For 17 crystals that contain tantalum, the bulk modulus, formation energy and elastic constant C11 were obtained from PBEsol calculations in VASP and are collected in the following table.

| crystal | structure | bulk modulus (GPa) | formation energy (eV/atom) | C11 (GPa) |
|---|---|---|---|---|
| Na2TaNbO6 | Fm-3m | 200.6 | -2.6478 | 453.46 |
| BaTaPO2 | P4/mmm | 141.9 | -2.0200 | 286.13 |
| TaNbAg2O6 | R-3 | 195.4 | -1.9880 | 302.04 |
| Ta3NbN2 | P3m1 | 276.7 | -0.9600 | 456.06 |
| Ti2TaWN2 | P4mm | 238.8 | -0.6629 | 435.53 |
| TaAlCoIr | P4mm | 243.2 | -0.6020 | 399.51 |
| Ta2VC3 | I4/mmm | 326.9 | -0.5868 | 641.82 |
| TaV3C4 | Pm-3m | 326.0 | -0.5104 | 719.30 |
| Ti2TaAl5 | P4/mmm | 124.6 | -0.3615 | 197.02 |
| TiTaFe2 | Heusler | 224.9 | -0.3280 | 341.91 |
| Ta2PtW | P4/mmm | 265.6 | -0.2797 | 381.40 |
| Ta4NbC5 | P-6m2 | 306.2 | -0.2393 | 520.29 |
| ScTaFe2 | Heusler | 197.9 | -0.2377 | 374.09 |
| TaGa3 | I4/mmm | 142.2 | -0.2252 | 247.90 |
| Ta2Mo3 | R-3m | 253.9 | -0.1714 | 391.79 |
| Ta3Al2W3 | R32 | 226.2 | -0.1087 | 355.33 |
| Ta3Nb | Fm-3m | 202.9 | 0.0031 | 283.21 |

The highest elastic constant C11 in the table is found for TaV3C4 (719.30 GPa), and the lowest for Ti2TaAl5 (197.02 GPa). In most cases, the elastic constant C11 is higher where the bulk modulus is higher. This tendency does not hold for Ta2PtW and Na2TaNbO6. Although Ta2PtW has the higher bulk modulus of the two (265.6 GPa against 200.6 GPa), its elastic constant C11, 381.40 GPa, is lower than that of Na2TaNbO6, 453.46 GPa. A mean elastic constant C11 of 627.14 GPa is obtained for the 3 crystals that contain carbon, and one of 350.38 GPa for the remaining crystals.